**Crystals that contain indium, band gaps**

For 7 crystals that contain indium I computed the band gaps using SCAN as implemented in VASP 6.6.1. The values are collected below. The geometries come from an earlier relaxation with PBE. I did not calculate the mean atomic mass. It comes from the chemical formula alone.

| crystal | structure | mean atomic mass (u) | band gap (eV) |
|---|---|---|---|
| InAu2 | Amm2 | 170 | 0.00 |
| InSb | Immm | 118 | 0.00 |
| AlIn3As4 | Amm2 | 84 | 0.15 |
| Al2In3As4P | R3m | 73 | 0.44 |
| GaInAsP | Pmm2 | 73 | 0.33 |
| Al2InAs3 | Imm2 | 66 | 1.27 |
| Al3Ga3In2N8 | P-4 | 39 | 1.99 |

I see the band gap and the mean atomic mass moving in opposite directions in most cases: a crystal with a larger band gap usually has a lower mean atomic mass. Averaged over the 4 crystals that contain aluminium, the band gap is 0.96 eV. For the rest it is 0.11 eV.